Crystals that contain magnesium: calculated elastic constant C11, effective electron mass and minimum optical phonon frequency

The table lists the elastic constant C11, effective electron mass and minimum optical phonon frequency of 11 crystals that contain magnesium, calculated with PBE in VASP.

```
crystal,structure,C11 (GPa),electron mass (mₑ),min. optical phonon at Γ (cm⁻¹)
Mg4PI5,P-62m,28.9,0.23,-129.8
Mg2Cd2Te3Se,R3m,57.6,0.11,26.0
Mg4ZnS5,I4/m,139.1,0.40,32.0
MgZnSe2,R-3m,105.0,0.21,39.1
MgTe,wurtzite,51.4,0.17,39.3
MgBeSe2,P6_3mc,86.4,0.21,40.2
Mg4TeSe3,P-43m,53.9,0.21,69.5
SrLi2MgP2O8,P-3,167.3,0.49,90.4
MgSnN2,I-42d,160.4,0.13,160.5
Mg4SiSnO8,F-43m,227.5,0.33,160.6
MgZnAl4O8,F-43m,266.2,0.35,197.8
```

As a tendency, the elastic constant C11 grows with the minimum optical phonon frequency across these crystals. Mg4TeSe3 has a higher minimum optical phonon frequency than Mg4ZnS5 (69.5 cm⁻¹ against 32.0 cm⁻¹), yet its elastic constant C11 is lower: 53.9 GPa against 139.1 GPa. MgTe and Mg2Cd2Te3Se also break the tendency: MgTe has the higher minimum optical phonon frequency, 39.3 cm⁻¹ compared with 26.0 cm⁻¹, while its elastic constant C11 of 51.4 GPa is lower than the 57.6 GPa of Mg2Cd2Te3Se. The minimum optical phonon frequency ranges from -129.8 cm⁻¹ for Mg4PI5 to 197.8 cm⁻¹ for MgZnAl4O8. Averaged over the 3 crystals that contain oxygen, the minimum optical phonon frequency is 149.6 cm⁻¹, compared with 34.6 cm⁻¹ for the rest.

Imaginary frequencies are reported here as negative values. A structure with at least one of them is not stable in the form that was calculated.